## Platinum vacancies: defect formation energy, outward shift of the neighbours and maximum gap near the Fermi level

This entry holds the defect formation energy, outward shift of the neighbours and maximum gap near the Fermi level of 9 platinum vacancies, as calculated with PBEsol in VASP.

| crystal | crystal structure | defect | defect formation energy (eV) | mean outward shift of neighbours (Å) | max. gap near the Fermi level (eV) |
|---|---|---|---|---|---|
| Li2PtH4 | I4/mmm | Pt vacancy, cell of 27 atoms | 2.813 | -0.4 | 0.99 |
| PdPtS4 | – | Pt vacancy, sheet, cell of 35 atoms | 4.156 | -0.4 | 0.57 |
| Ti2Pt2SiGe | R3m | Pt vacancy (next to 3 Ge, 1 Si and 4 Ti), cell of 23 atoms | 3.216 | -0.1 | 0.73 |
| PtS2 | – | Pt vacancy, sheet, cell of 35 atoms | 2.914 | -0.1 | 0.59 |
| ScPtSb | half-Heusler | Pt vacancy, cell of 23 atoms | 2.351 | -0.1 | 0.25 |
| Rb2PtCl6 | Fm-3m | Pt vacancy, cell of 35 atoms | 5.456 | -0.1 | 0.69 |
| YPtSb | half-Heusler | Pt vacancy, cell of 23 atoms | 1.674 | -0.1 | 0.21 |
| PtS | P4_2/mmc | Pt vacancy, −1% biaxial strain in the (001) plane, cell of 31 atoms | 1.950 | 0.0 | 0.41 |
| K2PtCl6 | Fm-3m | Pt vacancy, cell of 35 atoms | 7.105 | 0.1 | 1.43 |

The largest maximum gap near the Fermi level in the table belongs to the Pt vacancy in K2PtCl6 (1.43 eV), the smallest to the Pt vacancy in YPtSb (0.21 eV). There is a tendency for maximum gap near the Fermi level and defect formation energy to go up together, with some exceptions. Compare the Pt vacancy in Li2PtH4 and the Pt vacancy in PdPtS4: maximum gap near the Fermi level 0.99 eV and 0.57 eV, defect formation energy 2.813 eV and 4.156 eV. Here the crystal with the larger maximum gap near the Fermi level has the lower defect formation energy, against the trend.